What follows is a table of 10 crystals that contain tin together with their bulk modulus and longitudinal speed of sound, each value calculated with SevenNet-0 in SevenNet.

| crystal | bulk modulus (GPa) | longitudinal speed of sound (km/s) |
|---|---|---|
| Mg2SiSnN4 (Pc) | 142.17 | 7.590 |
| MgZnSnO4 (Imma) | 134.42 | 6.131 |
| Cd4SiSnO8 (C2/m) | 129.40 | 5.336 |
| SnPbB2O6 (R-3) | 99.69 | 5.099 |
| NiCu5Sn2 (Pmm2) | 121.35 | 4.096 |
| SnPb3S4 (Pm-3m) | 49.99 | 3.422 |
| Cu5Au5Sn2 (P2_1) | 111.17 | 3.092 |
| SnPb2Se3 (P-3m1) | 42.23 | 3.031 |
| AuPdSn8 (C222) | 49.33 | 2.713 |
| GeSn3F8 (C2) | 7.05 | 1.835 |

The two properties tend to move together: where the bulk modulus is higher, the longitudinal speed of sound is usually higher too. The comparison between NiCu5Sn2 and SnPbB2O6 departs from this pattern, since NiCu5Sn2 has the higher bulk modulus, 121.35 GPa against 99.69 GPa, while its longitudinal speed of sound is lower, 4.096 km/s against 5.099 km/s. Averaged over the 3 crystals that contain oxygen, the bulk modulus is 121.17 GPa. For the rest of the table the mean is 74.76 GPa. The highest bulk modulus in this set belongs to Mg2SiSnN4 (142.17 GPa), and the lowest bulk modulus belongs to GeSn3F8 (7.05 GPa).